A table of minimum direct gaps for crystals of two elements

Using Elk 10.4.9 with PBEsol, the minimum direct gaps were calculated for 13 crystals of two elements. The table below shows what came out. The column with the mean atomic mass is different from the others, because it depends only on the formula and not on any calculation.

```
crystal              minimum direct gap (eV)  mean atomic mass (u)
ZrSe2 (P4_2/nmc)                       0.456                  83.1
CrSi2 (P6_422)                         0.529                  36.1
AlSb (wurtzite)                        0.975                  74.4
ZnTe (wurtzite)                        1.261                  96.5
Rb2S (P6_3/mmc)                        2.058                  67.7
TlCl (rock salt)                       2.090                 119.9
BAs (wurtzite)                         2.121                  42.9
Na2S (antifluorite)                    2.421                  26.0
BP (wurtzite)                          2.696                  20.9
KI (rock salt)                         3.865                  83.0
CaO (rock salt)                        3.911                  28.0
SiO2 (rutile)                          5.305                  20.0
BN (wurtzite)                          8.207                  12.4
```

As a rule, crystals with a higher mean atomic mass have a smaller minimum direct gap, though the rule does not hold in every case. TlCl does not follow this pattern. Its mean atomic mass of 119.9 u is higher than the 36.1 u of CrSi2, yet its minimum direct gap, 2.090 eV, is larger than that of CrSi2 (0.529 eV). Likewise, KI and BAs do not fit the tendency. The mean atomic mass of KI (83.0 u) is higher than that of BAs (42.9 u), while the minimum direct gap of KI (3.865 eV) is larger than the minimum direct gap of BAs (2.121 eV).